### Crystals of space group I4/mmm that contain oxygen: volume per atom and density

We calculate the volume per atom and density of 12 crystals of space group I4/mmm that contain oxygen with PBE, running VASP, and collect the results in this table. The mean atomic mass does not come from the calculations. It follows directly from the formula.

\begin{tabular}{lrrr}
\hline
crystal & mean atomic mass (u) & volume per atom (Å³) & density (g/cm³) \\
\hline
B3O & 12.11 & 7.24 & 2.78 \\
Li2AlO2 & 14.57 & 9.79 & 2.47 \\
Al6O & 25.41 & 17.53 & 2.41 \\
SbO6 & 31.11 & 14.12 & 3.66 \\
Mg2Zn3O5 & 32.47 & 9.95 & 5.42 \\
SrAl2O2 & 34.72 & 19.26 & 2.99 \\
K2Nb2O & 56.00 & 31.73 & 2.93 \\
PbO3 & 63.80 & 11.86 & 8.93 \\
BaSr2O2 & 68.91 & 28.53 & 4.01 \\
Sn2TeO2 & 79.40 & 18.63 & 7.08 \\
Lu2Si2O & 84.42 & 16.99 & 8.25 \\
Lu4ZrO & 134.52 & 25.85 & 8.64 \\
\hline
\end{tabular}

A higher mean atomic mass generally goes with a higher density in this table. Al6O and B3O run against this tendency: Al6O has the higher mean atomic mass (25.41 u against 12.11 u), yet its density is lower (2.41 g/cm³ against 2.78 g/cm³). Although its atoms are heavier, Al6O is less dense than B3O, because each atom takes up more room: 17.53 Å³ against 7.24 Å³. The mean density is 2.62 g/cm³ among the 3 crystals that contain aluminium and 5.74 g/cm³ among the others. Al6O shows the lowest density (2.41 g/cm³), while PbO3 shows the highest (8.93 g/cm³). The volumes here come from PBE, which usually makes them slightly larger than measured. The densities are therefore slightly too low.